The values below are calculated, not measured. They give the bulk modulus and lattice parameter c of 6 crystals of space group Immm that contain tellurium, from PBEsol runs in VASP.

| crystal | bulk modulus (GPa) | c (Å) |
|---|---|---|
| Sc2TeS2 | 53.32 | 12.405 |
| InTe | 49.12 | 12.027 |
| Rb6Te2Se | 13.52 | 17.527 |
| Mg3Te2Se | 54.15 | 12.245 |
| Mg2SnTe3 | 48.94 | 12.798 |
| Rb6TeSe2 | 14.43 | 17.177 |

Crystals with a larger lattice parameter c mostly have a lower bulk modulus. There are exceptions. Among the departures from this tendency is Sc2TeS2. Its lattice parameter c of 12.405 Å exceeds the 12.027 Å of InTe, whereas its bulk modulus (53.32 GPa) is higher than the 49.12 GPa found for InTe.

The bulk modulus averages 27.37 GPa over the 3 crystals that contain selenium. Over the other crystals it averages 50.46 GPa. The bulk modulus ranges from 13.52 GPa for Rb6Te2Se to 54.15 GPa for Mg3Te2Se.